Consider the following 8 crystals of four elements. Their minimum direct gaps were calculated using VASP 6.6.1 at the G0W0@PBE level, and the results are given in the table. Before these calculations were made, each structure was relaxed using rVV10. Unlike the other columns, the mean atomic mass needs no calculation beyond the formula itself.

```
crystal	structure	mean atomic mass (u)	minimum direct gap (eV)
PbAs2Te2S2	R-3m	96.62	0.6
Ge3SnSe2S2	Pm	69.83	1.4
GaAsP2Te6	R3	97.22	0.8
TiSnSe2S2	P3m1	64.77	1.2
Sr2TiSnO6	P4/mmm	43.78	3.9
Ge4TeSe2S	Pm	76.02	1.1
Ba2TiSnO6	P4/mmm	53.72	3.1
GaAsP2Se6	R3	68.04	1.3
```

At one end of the range of minimum direct gaps stands Sr2TiSnO6, with 3.9 eV. At the other end is PbAs2Te2S2, with 0.6 eV. As a general tendency, where the mean atomic mass is higher, the minimum direct gap is smaller. Compare Ge3SnSe2S2 with TiSnSe2S2. The mean atomic mass of Ge3SnSe2S2 is higher (69.83 u against 64.77 u), while its minimum direct gap is larger (1.4 eV against 1.2 eV). Of the crystals listed, 3 contain titanium. Their mean minimum direct gap is 2.7 eV, against 1.0 eV for the others.